### Calculated minimum optical phonon frequency and density of crystals that contain boron

For 14 crystals that contain boron, we calculated the minimum optical phonon frequency and density with PBE, using GPAW. The results are collected in the table below. Unlike the calculated values, the mean atomic mass comes from the formula rather than from the calculations.

```
crystal  structure  min. optical phonon at Γ (cm⁻¹)  density (g/cm³)  mean atomic mass (u)
Nb2BP     P6_3/mmc                           132.38              6.7                  56.9
InBN2         P3m1                           149.25              6.0                  38.4
B2SbAs       P-4m2                           155.65              5.7                  54.6
B2SbAs        P3m1                           108.10              5.6                  54.6
GaBSbAs       Pmm2                            68.44              5.5                  69.3
NbAlB4        Pmmm                           176.99              5.1                  27.2
AlBSb2       P-4m2                            70.96              4.9                  70.3
ZrAlB4        Pmmm                           150.96              4.7                  26.9
LaB6         Pm-3m                           182.88              4.7                  29.1
AlBSbAs       P3m1                            71.46              4.6                  58.6
TiB2        P6/mmm                           509.96              4.5                  23.2
InBP2          R3m                            89.55              4.2                  46.9
VAlB4         Pmmm                           225.18              4.1                  20.2
B2PN           R3m                           296.80              3.1                  16.7
```

Of all the entries, TiB2 reaches the highest minimum optical phonon frequency (509.96 cm⁻¹), while GaBSbAs has the lowest minimum optical phonon frequency (68.44 cm⁻¹). Crystals with a higher mean atomic mass tend to have a lower minimum optical phonon frequency, though not necessarily without exceptions. Compare Nb2BP and InBP2. Nb2BP has the higher mean atomic mass, 56.9 u against 46.9 u, yet the minimum optical phonon frequency of Nb2BP, at 132.38 cm⁻¹, is higher than the 89.55 cm⁻¹ of InBP2. The mean minimum optical phonon frequency is 94.92 cm⁻¹ among the 5 entries that contain antimony and 212.66 cm⁻¹ among those that do not.